Below are 9 films that contain tin. For each one, the table shows the mean nearest-neighbour distance and surface energy that come out of our CHGNet 0.3.0 calculations in the chgnet package.

```
crystal          crystal structure   film  mean nearest-neighbour distance (Å)  surface energy (J/m²)
PtSi2SnC2(010)                Imm2  4.8 Å                               1.9815                  1.262
MnNi2Sn(110)               Heusler  4.3 Å                               2.4682                  0.748
La2NiSnO6(010)              P2_1/c  5.8 Å                               2.0846                  0.744
SnSiO4(100)                 Pmn2_1  8.9 Å                               1.8216                  0.736
Fe3Sn(110)                   Fm-3m  8.4 Å                               2.5014                  0.650
YSn3(111)               Cu3Au type  5.4 Å                               3.1869                  0.341
SnPbTeSe(11-20)                R3m  4.4 Å                               2.8217                  0.115
Cs2SnCl6(100)                Fm-3m  7.6 Å                               2.7430                  0.050
WSn2(0001)                  P6_222  5.0 Å                               2.6951                 -0.126
```

If we scan the surface energy column, PtSi2SnC2(010) comes out on top and WSn2(0001) ends up at the bottom. The table shows a clear tendency. Crystals whose surface energy is higher mostly have a mean nearest-neighbour distance that is smaller.

YSn3(111) breaks this: its surface energy is 0.341 J/m² against -0.126 J/m² for WSn2(0001), so it has the higher surface energy, yet its mean nearest-neighbour distance of 3.1869 Å is larger than the 2.6951 Å of WSn2(0001). Compare MnNi2Sn(110) and SnSiO4(100). Their surface energy is nearly equal (0.748 J/m² and 0.736 J/m²), while their mean nearest-neighbour distance is clearly apart (2.4682 Å and 1.8216 Å).